Crystals of space group R-3m: computed density of states near the Fermi level, Fermi velocity and density

The following table holds the density of states near the Fermi level, Fermi velocity and density of 8 crystals of space group R-3m. All values come from calculations with optPBE-vdW in VASP 6.6.1.

| crystal | DOS within 0.2 eV of the Fermi level (states/eV per atom) | mean Fermi velocity (×10⁵ m/s) | density (g/cm³) |
|---|---|---|---|
| TiMoN2 | 0.6 | 4.949 | 7.164 |
| SiSn | 0.2 | 4.399 | 4.326 |
| CuAuO2 | 0.5 | 3.127 | 8.158 |
| TiVN2 | 0.6 | 4.399 | 5.705 |
| TiNbN2 | 0.5 | 6.868 | 6.809 |
| CdGeN2 | 0.2 | 2.438 | 5.189 |
| CdSiN2 | 0.2 | 2.321 | 4.342 |
| TiAlN2 | 0.4 | 4.609 | 4.679 |

The density spans from 4.326 g/cm³ for SiSn to 8.158 g/cm³ for CuAuO2. Crystals with a higher density mostly have a higher density of states near the Fermi level as well. CuAuO2 departs from this tendency. Its density is higher than that of TiVN2 (8.158 g/cm³ against 5.705 g/cm³), but its density of states near the Fermi level is lower (0.5 states/eV per atom against 0.6 states/eV per atom).